Here are 6 crystals of space group Amm2, each with its minimum direct gap and volume per atom as calculated using r2SCAN in VASP.

\begin{tabular}{lrr}
\hline
crystal & minimum direct gap (eV) & volume per atom (Å³) \\
\hline
Al4SbP3 & 0.815 & 22.5 \\
Ba3PbO4 & 2.827 & 20.6 \\
Rb6SbPTe8 & 0.648 & 43.2 \\
Ga3InAsP3 & 1.307 & 22.2 \\
Zr3TiO8 & 3.303 & 11.0 \\
BaHf2PbO6 & 4.431 & 14.3 \\
\hline
\end{tabular}

Where the volume per atom is larger, the minimum direct gap is usually smaller. One pair that breaks the pattern is BaHf2PbO6 and Zr3TiO8. Although BaHf2PbO6 has a larger volume per atom (14.3 Å³, compared with 11.0 Å³ for Zr3TiO8), its minimum direct gap is larger (4.431 eV, compared with 3.303 eV).

Calculations of this kind cannot tell us whether all of these crystals can actually be made, and some of them exist only on paper.